**Results for single layers: band gap and electron affinity**

Using GPAW 26.7.0 at the WC level, we calculated the band gap and electron affinity of 7 single layers. The results are tabulated below. The crystal structures were relaxed beforehand with PBE.

| crystal | band gap (eV) | electron affinity (eV) |
|---|---|---|
| CaZnH4O4 | 2.95 | 1.44 |
| Zn2CdHgCl8 | 2.73 | 4.85 |
| ZnHgCl4 | 2.54 | 4.93 |
| HfSeS | 0.54 | 5.28 |
| CrSiTe3 | 0.54 | 4.51 |
| Hf2TiSeS5 | 0.36 | 5.61 |
| Zr2TiSe2S4 | 0.32 | 5.50 |

On the whole, the electron affinity tends to fall as the band gap rises. For ZnHgCl4 and CrSiTe3 the pattern is reversed: ZnHgCl4 has the larger band gap (2.54 eV vs 0.54 eV) but the larger electron affinity (4.93 eV vs 4.51 eV).